For 10 crystals that contain oxygen we calculated the mean nearest-neighbour distance, static permittivity and minimum optical phonon frequency with r2SCAN+D3(BJ)-ATM, using the unnamed plane-wave code, and collected the results in the table below.

| crystal | structure | mean nearest-neighbour distance (Å) | static relative permittivity | min. optical phonon at Γ (cm⁻¹) |
|---|---|---|---|---|
| CaTiO3 | P4mm | 1.979 | 52.8 | 135.2 |
| ZnCdC2O6 | R-3 | 1.468 | 9.3 | 122.8 |
| ZnGa2O4 | spinel | 1.972 | 10.4 | 133.9 |
| LaAgO2 | P6_3/mmc | 2.133 | 11.3 | 22.9 |
| ScAuO2 | P6_3/mmc | 2.059 | 13.4 | 44.6 |
| Sr2NbInO6 | Fm-3m | 2.166 | 103.8 | -170.9 |
| YScV2O8 | I-4 | 1.814 | 20.3 | 161.9 |
| Sr2NbAlO6 | Fm-3m | 2.082 | 24.8 | 40.8 |
| ZnAlNO | Pmc2_1 | 1.860 | 8.9 | 106.9 |
| TiGeO4 | I-4m2 | 1.891 | 16.2 | 196.5 |

Across the table, a larger mean nearest-neighbour distance tends to go with a lower minimum optical phonon frequency. CaTiO3 and ZnAlNO go against this tendency. CaTiO3 has the larger mean nearest-neighbour distance of the two (1.979 Å against 1.860 Å), yet its minimum optical phonon frequency (135.2 cm⁻¹) is higher than that of ZnAlNO (106.9 cm⁻¹). The same happens for TiGeO4 and ZnCdC2O6. Although TiGeO4 has a larger mean nearest-neighbour distance (1.891 Å, against 1.468 Å for ZnCdC2O6), its minimum optical phonon frequency is higher, at 196.5 cm⁻¹ compared with 122.8 cm⁻¹. In the phonon table, a negative frequency stands for an imaginary one. If you see such a value, the structure is not stable in the form given here.